# Computed values for films with (11-20) faces that contain sulfur: ionisation energy and surface energy

This table gives calculated values of the ionisation energy and surface energy for 10 films with (11-20) faces that contain sulfur. The calculations were carried out with LDA in GPAW.

| crystal | crystal structure | film | ionisation energy (eV) | surface energy (J/m²) |
|---|---|---|---|---|
| NaNbSeS(11-20) | P-6m2 | 8.5 Å | 3.924 | 1.44 |
| Pb3TeSeS(11-20) | P3m1 | 8.6 Å | 4.894 | 0.42 |
| In2SiS(11-20) | R3m | 8.5 Å | 5.032 | 0.50 |
| NaAlSeS(11-20) | R3m | 12.6 Å | 5.069 | 0.60 |
| Hg2TeS(11-20) | R3m | 8.7 Å | 5.303 | 0.21 |
| Hg3TeS2(11-20) | P3m1 | 6.4 Å | 5.467 | 0.29 |
| CdHgSeS(11-20) | R3m | 4.2 Å | 5.745 | 0.34 |
| NaLuS2(11-20) | R-3m | 3.8 Å | 5.939 | 0.84 |
| Zn2SeS(11-20) | P3m1 | 7.7 Å | 6.112 | 0.53 |
| In2S3(11-20) | R-3 | 12.9 Å | 6.722 | 0.49 |

In this table, the surface energy and the ionisation energy show no clear relation to each other. The values of surface energy span the interval between Hg2TeS(11-20), at 0.21 J/m², and NaNbSeS(11-20), at 1.44 J/m². The 3 crystals that contain sodium have a mean surface energy of 0.96 J/m², compared with 0.40 J/m² for the others.